Density, minimum optical phonon frequency, formation energy and volume per atom of crystals of space group P-3m1

We calculated density, minimum optical phonon frequency, formation energy and volume per atom for 11 crystals of space group P-3m1 with PBEsol, running GPAW. The values follow.

```
crystal,density (g/cm³),min. optical phonon at Γ (cm⁻¹),formation energy (eV/atom),volume per atom (Å³)
Ge3C,5.5,50.08,0.54,17.488
BaB2H2,4.8,206.70,0.04,11.038
Ta2Mo,15.1,122.15,-0.09,16.814
Ni2Ge3,7.8,71.35,-0.14,14.352
CdAg2S2,6.8,74.24,-0.19,19.120
CuAu3Sn4,10.9,42.44,-0.19,21.431
Al2CuAu,7.9,102.61,-0.22,16.584
Sn3Te2Se,6.5,29.85,-0.33,29.229
Ba3SeO2,5.8,41.99,-2.28,25.056
Sr3SeO2,5.0,79.48,-2.42,20.633
Ca3SeO2,3.8,117.41,-2.52,17.020
```

Of all entries, BaB2H2 has the highest minimum optical phonon frequency (206.70 cm⁻¹) and Sn3Te2Se the lowest (29.85 cm⁻¹). As a rule, though not in every case, the crystals with a higher minimum optical phonon frequency have a smaller volume per atom. Ca3SeO2 and Ni2Ge3 go against this tendency. The minimum optical phonon frequency of Ca3SeO2 is 117.41 cm⁻¹ and that of Ni2Ge3 is 71.35 cm⁻¹, but the volume per atom of Ca3SeO2, 17.020 Å³, is larger than that of Ni2Ge3, 14.352 Å³. Sr3SeO2 and Ge3C are also an exception: Sr3SeO2 has the higher minimum optical phonon frequency (79.48 cm⁻¹ against 50.08 cm⁻¹), yet its volume per atom is larger (20.633 Å³ against 17.488 Å³). For Ca3SeO2 117.41 cm⁻¹, Sr3SeO2 79.48 cm⁻¹, Ba3SeO2 41.99 cm⁻¹, which differ only in one element from the same group, the minimum optical phonon frequency falls steadily.